Computed density and mean nearest-neighbour distance for crystals that contain carbon

For 6 crystals that contain carbon, the density and mean nearest-neighbour distance were calculated with PBE in CP2K. The values are collected in the following table. The mean atomic mass follows from the chemical formula, so it does not depend on the calculations.

| crystal | structure | density (g/cm³) | mean nearest-neighbour distance (Å) | mean atomic mass (u) |
|---|---|---|---|---|
| Ta4Ru2C3N3 | P-62m | 12.88 | 2.198 | 83.67 |
| FeCo2SnC | P4/mmm | 8.71 | 2.092 | 60.89 |
| ZrNbC2 | R-3m | 7.18 | 2.274 | 52.04 |
| NbCrSiC | Pmm2 | 6.18 | 2.222 | 46.25 |
| Ti4C3 | R3m | 4.63 | 2.099 | 32.50 |
| NbSi4C5 | P3m1 | 3.90 | 1.920 | 26.53 |

Without exception, the order of the crystals by mean atomic mass matches their order by density.

PBE usually gives volumes slightly larger than measured, and so densities slightly too low.